## Computed maximum zone-centre phonon frequency without LO shift, minimum optical phonon frequency and density for a set of crystals of space group C2/m that contain chlorine

For 10 crystals of space group C2/m that contain chlorine, the maximum zone-centre phonon frequency without LO shift, minimum optical phonon frequency and density were calculated with MACE-MPA-0+D3(BJ) in MACE 0.3.16, and the table gathers the results.

| crystal | max. phonon at Γ, no LO shift (cm⁻¹) | min. optical phonon at Γ (cm⁻¹) | density (g/cm³) |
|---|---|---|---|
| Bi4PClO4 | 507.1 | -34 | 8.416 |
| Bi4AsTe4Cl | 145.4 | 31 | 7.639 |
| ZnCd3Cl8 | 241.5 | 36 | 3.964 |
| LiBiCl4 | 281.7 | 68 | 3.881 |
| GaAgCl4 | 288.4 | 28 | 3.723 |
| GaCuCl4 | 275.0 | 42 | 3.403 |
| MgCdCl4 | 286.1 | 70 | 3.328 |
| MgZnCl4 | 307.4 | 90 | 2.979 |
| Mg2ZnCl6 | 309.5 | 83 | 2.788 |
| Na5Br2Cl3 | 186.6 | 74 | 2.701 |

A higher density generally goes with a lower minimum optical phonon frequency here, although individual crystals may not follow it. The rule does not hold for every pair. ZnCd3Cl8 has a higher density than GaAgCl4 (3.964 g/cm³ against 3.723 g/cm³), yet a higher minimum optical phonon frequency (36 cm⁻¹ against 28 cm⁻¹). The same holds for MgZnCl4 compared with Na5Br2Cl3. Although MgZnCl4 has a higher density (2.979 g/cm³ versus 2.701 g/cm³), its minimum optical phonon frequency of 90 cm⁻¹ is higher than the value of 74 cm⁻¹ for Na5Br2Cl3. Where the table lists a frequency below zero, the frequency is in fact imaginary. The structure in this form is therefore not stable.